## Crystals of space group R3m: minimum direct gap, mean nearest-neighbour distance and density

For 11 crystals of space group R3m, the minimum direct gap, mean nearest-neighbour distance and density were calculated with rev-vdW-DF2 using CP2K 2026.2. The results are given below.

```
crystal    minimum direct gap (eV)  mean nearest-neighbour distance (Å)  density (g/cm³)
AgCSN                        2.519                                1.551            3.051
B2PN                         1.539                                1.696            3.115
Si2GeN4                      2.548                                1.863            4.846
B2SbP                        1.393                                2.044            4.793
ScGaO3                       1.914                                2.045            4.569
PdSO                         0.759                                2.206            5.243
Al5As3P2                     2.051                                2.423            3.131
WSeS                         1.743                                2.465            8.414
MoTeS                        1.310                                2.543            6.538
ScSbTeSe2                    0.711                                2.825            5.450
Bi2Te2S                      0.397                                3.023            7.259
```

WSeS shows the highest density, 8.414 g/cm³, while AgCSN shows the lowest density, 3.051 g/cm³. As a rule, though with exceptions, the crystals with a larger mean nearest-neighbour distance also have a higher density. The tendency does not hold for Al5As3P2 and Si2GeN4. Although Al5As3P2 has the larger mean nearest-neighbour distance, 2.423 Å compared with 1.863 Å, its density of 3.131 g/cm³ is lower than the 4.846 g/cm³ of Si2GeN4. Although Al5As3P2 and WSeS differ little in mean nearest-neighbour distance, with 2.423 Å and 2.465 Å, the density is 3.131 g/cm³ for Al5As3P2 and 8.414 g/cm³ for WSeS. For the 3 crystals that contain nitrogen, the mean density is 3.671 g/cm³. For the remaining crystals it is 5.675 g/cm³.